### Density of states near the Fermi level and distance to the site's neighbours of point defects in crystals that contain nitrogen

The density of states near the Fermi level and distance to the site's neighbours shown for the following 10 point defects in crystals that contain nitrogen were obtained by calculation, with PBEsol as the method and the unnamed code as the code.

| crystal | crystal structure | defect | DOS within 0.4 eV of the Fermi level (states/eV per atom) | mean distance to neighbours (Å) |
|---|---|---|---|---|
| AlTlNi6N2 | P4/mmm | 8.33% Zn | 0.511 | 1.9923 |
| Ti2N | rutile | 6.25% Hf | 0.504 | 2.1470 |
| Zr2Ti3N5 | R-3m | 20% O | 0.443 | 2.2091 |
| TiNb2N3 | Cmcm | 25% Hf | 0.403 | 2.2082 |
| TiN | rock salt | Li-doped, cell of 32 atoms | 0.386 | 2.1108 |
| ZrHf2Ti2N5 | C2/m | Nb-doped, cell of 30 atoms | 0.373 | 2.2479 |
| HfTi3CN3 | R3m | Mo-doped, +4.5% biaxial strain in the (0001) plane, cell of 32 atoms | 0.355 | 2.2226 |
| ZrHfN2 | Pm | 16.7% C | 0.287 | 2.2651 |
| HfN | rock salt | Lu-doped, cell of 54 atoms | 0.272 | 2.2890 |
| In8As5N3 | I-4m2 | S-doped, cell of 32 atoms | 0.114 | 2.5848 |

As a rule, the density of states near the Fermi level is lower where the distance to the site's neighbours is larger, though the trend is not strict. The trend does not hold for Zr2Ti3N5 with 20% O and Li-doped TiN. Although Zr2Ti3N5 with 20% O has a larger distance to the site's neighbours (2.2091 Å versus 2.1108 Å), its density of states near the Fermi level is higher, at 0.443 states/eV per atom compared with 0.386 states/eV per atom.